This table holds the effective electron mass and band gap of 11 crystals of space group Cc. The numbers come from PBEsol calculations run in VASP.

| crystal | electron mass (mₑ) | band gap (eV) |
|---|---|---|
| AlGaPbO4 | 1.03 | 3.72 |
| Ca2MgTe3 | 0.26 | 2.74 |
| BaB2S4 | 1.14 | 2.53 |
| Si3Sn3N8 | 0.32 | 1.42 |
| MgZn3O4 | 0.20 | 1.26 |
| Sr2SeSO2 | 0.73 | 1.12 |
| Si2PbN4 | 0.25 | 0.89 |
| Ge2SnN4 | 0.15 | 0.87 |
| In2Ag2GeS6 | 0.18 | 0.76 |
| Al3GaSb4 | 0.08 | 0.73 |
| AlGaInSb3 | 0.02 | 0.34 |

AlGaInSb3 has the smallest band gap of all entries. AlGaPbO4 has the largest band gap. Compare the effective electron mass and band gap columns. Mostly, where the effective electron mass is larger, the band gap is larger too. The trend is not strict. For Sr2SeSO2 the effective electron mass is 0.73 mₑ, for Ca2MgTe3 it is 0.26 mₑ. So Sr2SeSO2 has the larger effective electron mass. But the band gap of Sr2SeSO2 (1.12 eV) is smaller than that of Ca2MgTe3 (2.74 eV).